Table of bulk modulus, minimum direct gap and elastic constant C13 for crystals of space group P3m1

The table lists the bulk modulus, minimum direct gap and elastic constant C13 of 13 crystals of space group P3m1, calculated with PBEsol in the unnamed code.

```
crystal      bulk modulus (GPa)  minimum direct gap (eV)  C13 (GPa)
Al3GaIn2N6               170.59                      0.8      100.7
ZrZnN2                   193.87                      2.6       99.0
Y3Sc2InN6                183.20                      1.0       94.7
MgCdO2                   107.48                      0.8       87.6
CaMgZnO3                 105.79                      1.9       68.8
Zn3CdSe2S2                66.36                      1.2       42.6
Zn6Se5S                   66.57                      1.3       38.9
Mg6Se5S                   48.87                      2.6       36.5
Zn4TeSe2S                 62.24                      0.3       36.2
Zn6TeSe5                  61.50                      0.4       35.6
MgCdHgSe3                 49.93                      0.2       34.8
ZnCd3Te2Se2               47.92                      0.2       32.5
LiCuIBr                   28.67                      1.7       18.0
```

The highest bulk modulus in the table belongs to ZrZnN2 (193.87 GPa), the lowest bulk modulus to LiCuIBr (28.67 GPa). Crystals with a higher elastic constant C13 tend to have a higher bulk modulus as well. The trend does not hold for Mg6Se5S and Zn6TeSe5, among others: Mg6Se5S has the higher elastic constant C13 of the two (36.5 GPa against 35.6 GPa) but a lower bulk modulus (48.87 GPa against 61.50 GPa). Averaged over the 3 crystals that contain nitrogen, the bulk modulus is 182.55 GPa, against 64.53 GPa for the rest.

These results do not establish that every crystal listed can be made. Some exist only as computed structures.